For 7 crystals that contain nitrogen, the minimum direct gaps given here were calculated with AM05, using Quantum ESPRESSO 7.5. Relaxation of the crystal structures had been carried out beforehand with PBEsol. Unlike the other columns, the mean atomic mass is obtained from the formula alone and not from the calculations.

```
crystal            minimum direct gap (eV)  mean atomic mass (u)
Sc2GaIn2N5 (R3m)                      1.77                 45.93
ScAl2GaN4 (Cm)                        3.23                 28.08
ScAl2GaN4 (P-42m)                     3.33                 28.08
Sc3In5N8 (P-42m)                      1.18                 51.31
Sc2InN3 (I4/mmm)                      0.48                 41.13
Sc2InN3 (C2/m)                        1.41                 41.13
YAlGaN3 (Cm)                          2.44                 37.94
```

Taken as a whole, the data suggest that a larger minimum direct gap is usually accompanied by a lower mean atomic mass. Sc2GaIn2N5 and Sc2InN3 (I4/mmm) illustrate that the relation is not strict: Sc2GaIn2N5 has the larger minimum direct gap of the two (1.77 eV against 0.48 eV), yet the higher mean atomic mass (45.93 u against 41.13 u). With 3.33 eV, ScAl2GaN4 (P-42m) shows the largest minimum direct gap of the set, while Sc2InN3 (I4/mmm), with 0.48 eV, shows the smallest. A mean minimum direct gap of 1.21 eV is found for the 4 entries that contain indium, compared with 3.00 eV for the rest of the table.